For 10 crystals that contain boron, the maximum atomic spin moment and density of states near the Fermi level were calculated with PBE using GPAW, and the results are given below. Whether all of these crystals can be made is not shown by the calculations, and some exist only on paper.

| crystal | max. spin moment of an atom (μB) | DOS within 0.2 eV of the Fermi level (states/eV per atom) |
|---|---|---|
| Co3NiB2 (Fmm2) | 0.92 | 1.197 |
| FeCoMo4B4 (P4/m) | 1.82 | 0.567 |
| RuBC (P-6m2) | 0.83 | 0.743 |
| Fe2CoNiB2 (Fmm2) | 1.90 | 0.929 |
| CoPdB (Fmmm) | 1.10 | 0.885 |
| MnCoNi2B2 (Fmm2) | 2.07 | 0.855 |
| LaNi2BO6 (R32) | 0.74 | 0.596 |
| Fe3NiB4 (Pm) | 1.02 | 0.577 |
| MnCoB2 (Pmn2_1) | 1.71 | 0.511 |
| FeCo3B4 (Pm) | 1.02 | 0.498 |

The density of states near the Fermi level does not follow the maximum atomic spin moment in any clear way for these crystals. Among these crystals, the density of states near the Fermi level is highest for Co3NiB2 (1.197 states/eV per atom) and lowest for FeCo3B4 (0.498 states/eV per atom).